## Mean nearest-neighbour distance, maximum atomic spin moment and density of crystals that contain aluminium

For 9 crystals that contain aluminium, the mean nearest-neighbour distance, maximum atomic spin moment and density were calculated with PBEsol, using GPAW 26.7.0, and the results are collected in the following table.

```
crystal	structure	mean nearest-neighbour distance (Å)	max. spin moment of an atom (μB)	density (g/cm³)
Ti4Ta2CrAlC4	P-3m1	2.226	2.3	7.55
AlCo	WC type	2.449	0.6	5.96
MnAlCoNi	P4mm	2.461	3.0	7.15
Al4Co2NiIr	Pmmm	2.473	0.3	8.22
AlGaNi6	P4/mmm	2.493	0.3	8.47
AlCoAu	P3m1	2.511	1.0	11.08
ZrHfAl2Fe2	P-62m	2.548	0.6	7.90
AlFe2Ir	P4/mmm	2.563	1.9	11.07
MnAlPt2	Heusler	2.655	3.6	13.61
```

A similar mean nearest-neighbour distance does not guarantee a similar maximum atomic spin moment: AlCo and MnAlCoNi, at 2.449 Å and 2.461 Å, have a maximum atomic spin moment of 0.6 μB and 3.0 μB respectively. No clear relation between the mean nearest-neighbour distance and the maximum atomic spin moment is evident in this table.